## Crystals of three elements: elastic constant C44 and density

Using PBE as implemented in GPAW, the elastic constant C44 and density were computed for 10 crystals of three elements. The table summarizes these values.

\begin{tabular}{lrrr}
\hline
crystal & structure & C44 (GPa) & density (g/cm³) \\
\hline
CaTa2O6 & Fm-3m & 72 & 6.6 \\
GeSiO3 & cubic perovskite & 183 & 5.2 \\
AlCuO2 & R-3m & 37 & 4.9 \\
GaAlSb2 & P3m1 & 22 & 4.7 \\
Si2Ge3Sn & I-4m2 & 53 & 4.4 \\
BaAlGa & P-6m2 & 22 & 4.2 \\
CaTiO3 & cubic perovskite & 95 & 3.8 \\
SnSiO4 & F-43m & 35 & 2.6 \\
Na3Li3As2 & P3m1 & 8 & 2.4 \\
NaLiS & half-Heusler & 8 & 1.7 \\
\hline
\end{tabular}

The density and the elastic constant C44 tend to rise together: most crystals with a higher density also have a higher elastic constant C44. A case that does not fit is that of AlCuO2 and CaTiO3. The density is 4.9 g/cm³ for AlCuO2 and 3.8 g/cm³ for CaTiO3, and the elastic constant C44 is 37 GPa and 95 GPa, so the crystal with the higher density here has the lower elastic constant C44.